# Notes on crystals that contain antimony: volume per atom and Poisson's ratio

The table below covers 14 crystals that contain antimony. Its columns give the volume per atom and Poisson's ratio. None of these values was measured. They come from r2SCAN calculations in the unnamed plane-wave code. The mean atomic mass is listed for comparison. It is worked out from the formula alone.

```
crystal	structure	volume per atom (Å³)	Poisson's ratio	mean atomic mass (u)
Ga2SbP	P-4m2	24.29	0.233	73.0
Ga2SbP	Pmc2_1	24.22	0.234	73.0
Mg2Sb3AsO12	Cmm2	10.74	0.254	37.8
In6Sb3AsP2	Pmm2	30.71	0.288	99.3
AlB2Sb3	C222_1	21.62	0.208	69.0
In5Sb2P3	I-4m2	29.29	0.286	91.1
AlInBSb3	Imm2	27.18	0.266	86.3
La4BiSb3	Pm-3m	35.72	0.256	141.2
BaNa2CdSb2	Pmc2_1	31.44	0.290	89.9
Mg2TaSb3O12	Cmm2	11.29	0.265	43.7
PtSb	NiAs type	20.91	0.385	158.4
Zn2Ge2SbP3	C2	21.80	0.235	61.3
Gd4BiSbO4	Pmmn	20.54	0.297	102.4
In4GeSb2Se	I-42m	32.47	0.292	106.8
```

Crystals with a higher mean atomic mass tend to have a higher Poisson's ratio as well. Take La4BiSb3 and BaNa2CdSb2. The mean atomic mass of La4BiSb3 is higher, 141.2 u against 89.9 u. But its Poisson's ratio is lower, 0.256 against 0.290. Ga2SbP (P-4m2) and Mg2TaSb3O12 are another exception. Ga2SbP (P-4m2) has the higher mean atomic mass (73.0 u against 43.7 u). Yet its Poisson's ratio is lower: 0.233 against 0.265. PtSb has the highest Poisson's ratio in the table, at 0.385. AlB2Sb3 has the lowest Poisson's ratio, at 0.208.